**Table of mean nearest-neighbour distance, maximum zone-centre phonon frequency without LO shift, minimum optical phonon frequency and density for crystals of space group Imm2**

Calculations with PET-OMat-S, performed in UPET, provide the mean nearest-neighbour distance, maximum zone-centre phonon frequency without LO shift, minimum optical phonon frequency and density of the 8 crystals of space group Imm2 tabulated below.

```
crystal,mean nearest-neighbour distance (Å),"max. phonon at Γ, no LO shift (cm⁻¹)",min. optical phonon at Γ (cm⁻¹),density (g/cm³)
ZrHfWN3,2.2022,588.1,-76.53,12.086
W3MoSi7Ge,2.6064,415.5,145.87,9.155
TiTaVGe3,2.5477,286.9,-59.19,8.026
V4Co4N,2.0305,621.1,-65.97,7.506
ZrVMoN3,1.9734,789.3,-298.02,7.233
CrReW2O12,1.8215,1000.2,-81.77,5.937
Ga5Sb4N,2.4116,526.6,-93.91,5.540
SiGe2Sn3,2.5512,353.1,55.72,5.040
```

Crystals with a higher maximum zone-centre phonon frequency without LO shift tend to have a smaller mean nearest-neighbour distance, although the relation is not strict. The trend does not hold for all pairs. The maximum zone-centre phonon frequency without LO shift of W3MoSi7Ge is higher than that of TiTaVGe3 (415.5 cm⁻¹ against 286.9 cm⁻¹), but its mean nearest-neighbour distance is larger (2.6064 Å against 2.5477 Å). Where the table lists a negative phonon frequency, this should be read as an imaginary frequency, and the structure in this form is accordingly not stable.